For 9 films with (110) faces, the electron affinity, ionisation energy and band gap were calculated with HSE06@PBE in GPAW 26.7.0. The results are listed in the table below. The structures were not relaxed with the method used here but were obtained earlier with PBE.

| crystal | crystal structure | film | electron affinity (eV) | ionisation energy (eV) | band gap (eV) |
|---|---|---|---|---|---|
| Si2N2O(110) | Cmc2_1 | 4.7 Å | 2.953 | 7.7 | 4.8 |
| NaCl(110) | rock salt | 10.0 Å | 1.736 | 7.3 | 5.5 |
| LiGaO2(110) | P4/mmm | 4.2 Å | 4.388 | 7.2 | 2.8 |
| LaOF(110) | half-Heusler | 4.1 Å | 0.934 | 6.5 | 5.5 |
| CdTe(110) | zinc blende | 11.7 Å | 3.832 | 5.7 | 1.9 |
| MgSnAs2(110) | I-42d | 6.5 Å | 4.466 | 5.5 | 1.0 |
| SnPb2S3(110) | I4/mmm | 8.9 Å | 3.372 | 4.5 | 1.2 |
| Ga5Bi2Sb3(110) | – | 11 Å, Bi at the surface | 3.562 | 4.4 | 0.8 |
| BaSrO2(110) | P4/mmm | 10.9 Å | 0.998 | 4.3 | 3.3 |

There is a general tendency for the band gap to be smaller where the electron affinity is larger. Compare LiGaO2(110) (electron affinity 4.388 eV, band gap 2.8 eV) with SnPb2S3(110) (electron affinity 3.372 eV, band gap 1.2 eV). The electron affinity is larger for LiGaO2(110), but the band gap is larger, contrary to the tendency. The electron affinity is largest for MgSnAs2(110) (4.466 eV) and smallest for LaOF(110) (0.934 eV).